Results: maximum atomic spin moment and band gap for crystals that contain manganese

I used VASP with PBE+U to calculate the maximum atomic spin moment and band gap of the 8 crystals that contain manganese in this table. I did not relax the structures with the method used for these numbers. They were relaxed with PBEsol first. The mean atomic mass column comes straight from the formula, not from the calculations.

| crystal | structure | mean atomic mass (u) | max. spin moment of an atom (μB) | band gap (eV) |
|---|---|---|---|---|
| SrCaTiMnO6 | Pmmm | 32.6 | 2.94 | 0.0 |
| MnF2 | rutile | 31.0 | 4.68 | 3.8 |
| Mn2ZnCdTe4 | Cm | 99.8 | 4.55 | 1.0 |
| Mn3CuF8 | P2/m | 31.7 | 4.66 | 0.2 |
| LiMnF3 | cubic perovskite | 23.8 | 4.68 | 2.7 |
| KMnF3 | cubic perovskite | 30.2 | 4.69 | 4.2 |
| Ca2Ti2MnO8 | C2/m | 27.6 | 3.06 | 2.5 |
| BaMnSb2 | I4/mmm | 108.9 | 4.37 | 0.0 |

On the whole, the maximum atomic spin moment is larger where the band gap is larger. An exception is Ca2Ti2MnO8: its band gap is larger than that of Mn3CuF8 (2.5 eV against 0.2 eV), yet its maximum atomic spin moment is smaller (3.06 μB against 4.66 μB). I split the table: the 4 crystals that contain fluorine average 4.68 μB in maximum atomic spin moment, the remaining ones 3.73 μB.